Formation energy, volume per atom and density of crystals that contain tungsten

For 12 crystals that contain tungsten I calculated the formation energy, volume per atom and density with mBEEF, using VASP 6.6.1. The results are in the table. I took the mean atomic mass directly from the formula, as it did not come out of the calculations.

| crystal | formation energy (eV/atom) | volume per atom (Å³) | density (g/cm³) | mean atomic mass (u) |
|---|---|---|---|---|
| SrWS4 (I4_1/a) | −1.09 | 27.497 | 4.02 | 67 |
| Au7W (Fm-3m) | 0.37 | 16.695 | 19.43 | 195 |
| NbAl2W5 (P-4m2) | −0.14 | 15.224 | 14.53 | 133 |
| Al10WMo (P321) | −0.23 | 14.971 | 5.08 | 46 |
| Al10WMo (P312) | −0.23 | 14.970 | 5.08 | 46 |
| Al5W (P6_322) | −0.19 | 14.931 | 5.91 | 53 |
| Rh7W (Fm-3m) | −0.13 | 13.651 | 13.75 | 113 |
| W6P5N (P-62m) | −0.13 | 13.482 | 13.05 | 106 |
| W3P2N (P-62c) | 0.05 | 12.901 | 13.46 | 105 |
| HfWO4 (I4_1md) | −2.72 | 11.737 | 10.05 | 71 |
| IrWO4 (I4_1md) | −1.36 | 11.046 | 11.03 | 73 |
| Nb4WC2N3 (P-6m2) | −0.80 | 10.708 | 9.64 | 62 |

Of all the crystals in the table, Au7W came out with the highest formation energy, 0.37 eV/atom, while HfWO4 came out with the lowest formation energy, −2.72 eV/atom. There was a general tendency for a higher density to go with a higher formation energy. HfWO4 and Al10WMo (P321) did not fit this. The density of HfWO4 was higher (10.05 g/cm³ against 5.08 g/cm³), but its formation energy was lower, −2.72 eV/atom against −0.23 eV/atom.